We calculated the band gaps of 9 crystals of space group Pmmm that contain chlorine. The method was r2SCAN, and the program was VASP. Before these calculations, all structures had been relaxed with PBE. The calculations do not give the mean atomic mass. We obtain it from the formula.

```
crystal       band gap (eV)  mean atomic mass (u)
Sc2PBr2Cl             0.000                  52.7
Rb2Sn2I3Cl3           0.291                  89.5
Cs2Sn2I3Cl3           0.453                  99.0
Cs2Sn2Br3Cl3          0.792                  84.9
Cs2Pb2I3Cl3           1.668                 116.7
CsSnI2Cl              1.967                 108.2
CsGeI2Cl              2.045                  99.0
CsPbI2Cl              2.776                 125.9
Cs2Ba2I3Cl3           4.364                 102.8
```

Of all crystals here, Cs2Ba2I3Cl3 has the largest band gap. Its value is 4.364 eV. The smallest band gap belongs to Sc2PBr2Cl, with 0.000 eV. The band gap and the mean atomic mass tend to rise together. A larger band gap usually comes with a higher mean atomic mass. Among the departures from this tendency is CsGeI2Cl. Its band gap of 2.045 eV exceeds the 1.668 eV of Cs2Pb2I3Cl3, whereas its mean atomic mass (99.0 u) is lower than the 116.7 u found for Cs2Pb2I3Cl3.